Table: minimum direct gaps for crystals that contain zinc

We calculate minimum direct gaps for 8 crystals that contain zinc with B1WC, using VASP, and list them below. The geometries are those relaxed beforehand with r2SCAN. The atomic mass column needs no calculation. Each value derives from the formula.

```
crystal                minimum direct gap (eV)  mean atomic mass (u)
Mg4ZnCdO6 (P-3m1)                          3.7                  30.9
Mg2ZnCdS4 (P3m1)                           3.0                  44.3
InGaZnO4 (R3m)                             2.7                  44.8
Mg4ZnHgO6 (P-3m1)                          2.4                  38.3
Mg2ZnCdO4 (P3m1)                           2.3                  36.3
Mg2ZnCdSe4 (P3m1)                          2.2                  67.8
Mg2ZnCdTe4 (P3m1)                          2.0                  92.1
LiZnAs (half-Heusler)                      1.5                  49.1
```

- The largest minimum direct gap belongs to Mg4ZnCdO6 (3.7 eV), the smallest to LiZnAs (1.5 eV).
- Across the table, minimum direct gaps and mean atomic masses mostly move in opposite directions.
- Exceptions exist, among them Mg2ZnCdS4 and Mg2ZnCdO4. The minimum direct gap of Mg2ZnCdS4 is larger (3.0 eV versus 2.3 eV), while its mean atomic mass is higher (44.3 u versus 36.3 u).
- The mean minimum direct gap is 2.8 eV for the 4 crystals that contain oxygen and 2.2 eV for all others.
- The minimum direct gap follows no single direction through the series Mg2ZnCdO4 2.3 eV, Mg2ZnCdS4 3.0 eV, Mg2ZnCdSe4 2.2 eV, Mg2ZnCdTe4 2.0 eV.